The values in the following table, the density and volume per atom of 17 crystals that contain strontium, were obtained from PET-OMat-S calculations in UPET.

```
crystal       structure  density (g/cm³)  volume per atom (Å³)
SrIr2       cubic Laves             13.5                  19.4
SrPt2As2         P4/nmm             10.2                  20.5
Sr2MnReBi4        I-4m2              9.0                  28.7
SrHfCO              R3m              8.1                  15.1
SrHfO3             R-3c              7.5                  13.9
SrCu4As2           R-3m              6.8                  17.2
BaSrZrSnO6        F-43m              6.1                  14.6
Sr2CdTeO6          C2/m              5.9                  14.3
SrVInO4            I4mm              5.6                  13.4
Sr2TiSnO6          P4/m              5.6                  13.0
BaSrTi2O6          Imm2              5.3                  13.0
SrGa2Te4           Cccm              5.1                  34.3
Sr2FeO3            Immm              5.0                  15.4
SrTiO3           I4/mcm              5.0                  12.2
Sr2H3I            P-3m1              4.2                  20.1
SrAl3Ga            F222              3.5                  22.3
SrH2               Pnma              3.3                  14.9
```

Sorting the crystals by density leaves their volume per atom without any recognisable pattern. Since density is mass per volume, it can be written as the mean atomic mass over the volume per atom. Expressed in u and Å³, this ratio becomes a density in g/cm³ once it is multiplied by 1.6605. The largest volume per atom belongs to SrGa2Te4 (34.3 Å³) and the smallest to SrTiO3 (12.2 Å³).